Given below are c-axis product of resistivity and mean free path, elastic constant C33 and Young's modulus of 21 crystals of space group I4/mmm, as calculated with PBEsol using the unnamed code.

| crystal | c-axis product of resistivity and mean free path (×10⁻¹⁶ Ω m²) | C33 (GPa) | Young's modulus (GPa) |
|---|---|---|---|
| Al3Mo2 | 14.0 | 256 | 168.19 |
| Ta2Mo3 | 9.0 | 440 | 282.46 |
| TiTaAl2 | 10.2 | 211 | 188.64 |
| ZrCo2Si2 | 8.3 | 350 | 298.01 |
| ZrV2C3 | 8.3 | 593 | 449.34 |
| Cu2AgAu | 8.0 | 163 | 105.47 |
| Al3Ag | 7.3 | 165 | 70.68 |
| Hf2TaC3 | 12.0 | 634 | 519.33 |
| Ti2MoN3 | 8.6 | 675 | 384.99 |
| Zr2VN3 | 26.5 | 504 | 358.51 |
| ZrTi2N3 | 15.5 | 570 | 433.61 |
| Ti3Cu2 | 18.8 | 172 | 149.60 |
| NbPt2 | 11.4 | 489 | 193.24 |
| TaNi3 | 15.9 | 359 | 275.46 |
| InCuPd2 | 7.5 | 200 | 144.16 |
| Ti3Ru2 | 70.0 | 341 | 264.46 |
| ZrCu2Si2 | 25.5 | 260 | 195.75 |
| Nb3CN2 | 7.2 | 703 | 438.93 |
| Cu2Ir | 17.8 | 234 | 212.62 |
| TiVGe | 15.6 | 325 | 169.17 |
| Ti2VC3 | 11.3 | 611 | 493.85 |

A tendency is seen: as the elastic constant C33 rises, the Young's modulus mostly rises with it. Compare Ti2MoN3 (elastic constant C33 675 GPa, Young's modulus 384.99 GPa) with ZrV2C3 (elastic constant C33 593 GPa, Young's modulus 449.34 GPa). Ti2MoN3 has the higher elastic constant C33, yet the lower Young's modulus. The mean elastic constant C33 is 635 GPa for the 4 crystals that contain carbon and 336 GPa for all others. The elastic constant C33 ranges from 163 GPa for Cu2AgAu to 703 GPa for Nb3CN2.